Calculated gap between filled and empty levels, change in volume per atom and substitution energy across strontium-doped crystals

In what follows, 6 strontium-doped crystals are compared by their gap between filled and empty levels, change in volume per atom and substitution energy, all calculated with PBE in the unnamed plane-wave code.

| crystal | crystal structure | defect | gap between filled and empty levels (eV) | change in volume (%) | substitution energy (eV) |
|---|---|---|---|---|---|
| KAlF4 | I-4m2 | Sr-doped, cell of 48 atoms | 0.000 | 2.52 | 0.839 |
| EuY2Se4 | I-42d | Sr-doped, cell of 28 atoms | 0.000 | 1.61 | 0.043 |
| KBa4Sb3O | Fmmm | Sr-doped, cell of 36 atoms | 1.032 | -0.72 | 0.099 |
| KBa2AsBr2 | P-6m2 | Sr-doped, cell of 24 atoms | 1.061 | -1.30 | 0.165 |
| Ba3HfTi2O9 | Pmm2 | Sr-doped, cell of 30 atoms | 2.215 | -1.18 | -0.011 |
| BaSb2O6 | P-31m | Sr-doped, cell of 54 atoms | 2.866 | -1.20 | 0.149 |

Broadly, the change in volume per atom and the gap between filled and empty levels move in opposite directions, with some exceptions. One exception is Sr-doped Ba3HfTi2O9: its change in volume per atom is larger than that of Sr-doped KBa2AsBr2 (-1.18 % against -1.30 %), yet its gap between filled and empty levels, 2.215 eV, is larger than that of Sr-doped KBa2AsBr2, 1.061 eV. The 3 crystals that contain oxygen have a mean gap between filled and empty levels of 2.038 eV, the others one of 0.354 eV.